For 6 crystals of space group Pm-3m that contain oxygen, the density of states near the Fermi level, lattice parameter a and formation energy were calculated with WC. The calculations were run in Quantum ESPRESSO, and the results are collected in the table below.

| crystal | DOS within 0.2 eV of the Fermi level (states/eV per atom) | a (Å) | formation energy (eV/atom) |
|---|---|---|---|
| Sc3InO | 0.6 | 4.396 | −1.59 |
| La3ScO | 0.9 | 5.037 | −1.17 |
| Sc3AlO | 0.6 | 4.339 | −1.55 |
| Sc3GaO | 0.6 | 4.304 | −1.62 |
| La3InO | 0.6 | 5.015 | −1.48 |
| La3GaO | 0.6 | 4.944 | −1.43 |

The table shows a tendency for the formation energy to grow as the lattice parameter a grows. Sc3InO and Sc3AlO run against this tendency. Sc3InO has the larger lattice parameter a (4.396 Å against 4.339 Å), yet its formation energy is lower (−1.59 eV/atom against −1.55 eV/atom). The lattice parameter a hardly separates La3ScO (5.037 Å) from La3InO (5.015 Å). The formation energy does, with −1.17 eV/atom against −1.48 eV/atom.